## Computed elastic constant C44, lattice parameter a, transverse speed of sound and Young's modulus across crystals of space group Pm-3m that contain nitrogen

For each of 11 crystals of space group Pm-3m that contain nitrogen, the elastic constant C44, lattice parameter a, transverse speed of sound and Young's modulus were calculated with PBEsol, using Quantum ESPRESSO 7.5, and are entered in the table.

| crystal | C44 (GPa) | a (Å) | transverse speed of sound (km/s) | Young's modulus (GPa) |
|---|---|---|---|---|
| Mg3GaN | 64 | 4.258 | 4.0 | 132.7 |
| Cr3InN | 108 | 3.870 | 3.9 | 322.5 |
| NbSi3N4 | 55 | 4.280 | 3.9 | 203.1 |
| ZrHf3N4 | 124 | 4.511 | 3.7 | 421.6 |
| YIn3N4 | 116 | 4.708 | 3.7 | 260.9 |
| Hf3CuN4 | 129 | 4.448 | 3.5 | 387.5 |
| Fe3RhN | 92 | 3.779 | 3.4 | 267.3 |
| Fe3PdN | 92 | 3.796 | 3.4 | 260.9 |
| InNi3N | 63 | 3.818 | 2.8 | 196.6 |
| La3ScN | 35 | 5.092 | 2.4 | 87.4 |
| Ti3InN | 50 | 4.149 | 2.3 | 96.9 |

- Range of lattice parameter a: from 3.779 Å for Fe3RhN up to 5.092 Å for La3ScN.
- In this table the lattice parameter a and the transverse speed of sound show no clear relation.
- Matching lattice parameter a does not mean matching transverse speed of sound here. Cr3InN (3.870 Å) has a transverse speed of sound of 3.9 km/s, InNi3N (3.818 Å) one of 2.8 km/s.